For 7 crystals that contain sulfur, the shear modulus and density were obtained from rev-vdW-DF2 calculations in VASP 6.6.1 and are collected in the following table.

| crystal | structure | shear modulus (GPa) | density (g/cm³) |
|---|---|---|---|
| Cu2C2SN2O | Pm | 5 | 3.01 |
| HS | P4_12_12 | 6 | 1.76 |
| TiS2 | P6_3/mmc | 19 | 3.28 |
| Ge2SeS | Pmn2_1 | 20 | 4.80 |
| GeSnTeS | R3m | 25 | 5.54 |
| HfPtS4 | P3m1 | 25 | 6.66 |
| WSeS | Cm | 37 | 8.44 |

A tendency for the density to be higher in crystals whose shear modulus is higher can be seen in the table. A deviation is observed for HS compared with Cu2C2SN2O. Its shear modulus is higher (6 GPa against 5 GPa), but its density (1.76 g/cm³) is lower than that of Cu2C2SN2O (3.01 g/cm³). The lowest density is obtained for HS, with 1.76 g/cm³, and the highest for WSeS, with 8.44 g/cm³.